# Table of outward shift of the neighbours, defect formation energy and maximum shift of a host atom for indium vacancies in crystals that contain arsenic

I used GPAW 26.7.0 with PBEsol to calculate the outward shift of the neighbours, defect formation energy and maximum shift of a host atom for 8 indium vacancies in crystals that contain arsenic. The table gives the values I obtained.

| crystal | crystal structure | defect | mean outward shift of neighbours (Å) | defect formation energy (eV) | max. shift of a host atom (Å) |
|---|---|---|---|---|---|
| AlInAsP | Pmm2 | In vacancy, cell of 31 atoms | -0.3 | 3.719 | 0.6 |
| GaInAs2 | R3m | In vacancy, cell of 27 atoms | -0.4 | 2.940 | 0.5 |
| AlIn5As6 | P3m1 | In vacancy (site 4 of 5), cell of 35 atoms | -0.4 | 3.094 | 0.5 |
| In4AsP3 | R3m | In vacancy (site 3 of 4), +1% biaxial strain in the (0001) plane, cell of 31 atoms | -0.2 | 3.952 | 0.5 |
| Ga3InAs4 | Amm2 | In vacancy, cell of 31 atoms | -0.4 | 2.798 | 0.5 |
| AlIn2As3 | I-4m2 | In vacancy, cell of 29 atoms | -0.4 | 3.362 | 0.5 |
| Al2InAsP2 | Imm2 | In vacancy, cell of 29 atoms | -0.3 | 3.486 | 0.6 |
| Ga3In2As5 | Imm2 | In vacancy, cell of 29 atoms | -0.4 | 2.986 | 0.5 |

When I compared the defect formation energy with the outward shift of the neighbours, a higher defect formation energy was most of the time linked to a larger outward shift of the neighbours. For the 3 crystals that contain phosphorus, I got a mean defect formation energy of 3.719 eV, compared with 3.036 eV for all other crystals in the table.